### Values of change in volume per atom, maximum gap near the Fermi level and distance to the site's neighbours calculated for point defects in crystals that contain cadmium

The change in volume per atom, maximum gap near the Fermi level and distance to the site's neighbours reported here for 16 point defects in crystals that contain cadmium are calculated values. They were obtained with VASP, using PBEsol.

| crystal | crystal structure | defect | change in volume (%) | max. gap near the Fermi level (eV) | mean distance to neighbours (Å) |
|---|---|---|---|---|---|
| CsCdF3 | cubic perovskite | Ba-doped, cell of 40 atoms | 0.9 | 3.1 | 2.93 |
| CdZnS2 | P3m1 | 5.56% I | 3.7 | 1.3 | 2.86 |
| CdPbS2 | Pmn2_1 | 12.5% Bi | -0.6 | 0.9 | 2.86 |
| CaCd2P2 | P-3m1 | 16.7% S | 1.0 | 0.7 | 2.85 |
| CdTe | zinc blende | Bi-doped, cell of 32 atoms | 0.3 | 0.4 | 2.81 |
| ZnCdTeSe | Pmm2 | 12.5% Bi | 1.6 | 0.3 | 2.73 |
| ZnCdTe2 | P3m1 | Al-doped, +1.5% biaxial strain in the (0001) plane, cell of 36 atoms | 0.1 | 0.6 | 2.71 |
| Cd2TeSe | P-4m2 | As-doped, −2.4% biaxial strain in the (001) plane, cell of 32 atoms | -0.8 | 0.3 | 2.57 |
| Cd5Se2S3 | I-4m2 | 20% Ag | -2.5 | 0.4 | 2.50 |
| CdCu2SnS4 | I-42m | 12.5% Mg | 2.6 | 0.4 | 2.45 |
| ZnCd4Se2S3 | R3m | 8.33% Al | -0.5 | 0.3 | 2.30 |
| Zn5CdS6 | R3m | 5% Al | 0.8 | 1.7 | 2.30 |
| MgZnCdO3 | P3m1 | In-doped, cell of 24 atoms | 3.8 | 0.7 | 2.20 |
| Cd2SeS | P-4m2 | N-doped, cell of 24 atoms | -4.8 | 0.5 | 2.16 |
| RbCdF3 | cubic perovskite | Ga-doped, cell of 35 atoms | -1.8 | 2.9 | 1.94 |
| Mg2ZnCdO4 | Amm2 | Al-doped, cell of 32 atoms | -0.3 | 1.3 | 1.82 |

When the crystals are divided according to whether they contain selenium, the mean maximum gap near the Fermi level is 0.4 eV for the 5 that do and 1.3 eV for those that do not. When the crystals are compared by maximum gap near the Fermi level, no consistent trend in the change in volume per atom is observed.